## Density and elastic constant C13 in crystals that contain cadmium

This table gives calculated density and elastic constant C13 of 15 crystals that contain cadmium. The calculations were done with LDA in VASP.

| crystal | structure | density (g/cm³) | C13 (GPa) |
|---|---|---|---|
| MgCdS2 | P3m1 | 3.625 | 48.1 |
| NaCdP | P6_3mc | 3.849 | 7.0 |
| Zn2CdS3 | P3m1 | 4.614 | 52.5 |
| MgCdSe2 | P3m1 | 4.637 | 39.6 |
| Mg2ZnCdO4 | P3m1 | 4.833 | 109.3 |
| Mg2CdO3 | P-3m1 | 5.659 | 102.0 |
| CdSe | wurtzite | 5.812 | 42.7 |
| Cd2TeSe | P3m1 | 5.935 | 36.5 |
| Cd3Te2Se | I-4m2 | 5.973 | 43.4 |
| Mg2CdHg2Te5 | I-4m2 | 6.027 | 37.3 |
| CdO | P4_2/mnm | 6.494 | 111.2 |
| SrCdO2 | R-3m | 6.769 | 90.1 |
| CdHgTeSe | P3m1 | 7.054 | 36.3 |
| CdPbTeSe | R3m | 8.134 | 48.7 |
| CdAg | P4/mmm | 10.456 | 111.3 |

No consistent trend connects the elastic constants C13 to the densities in this set.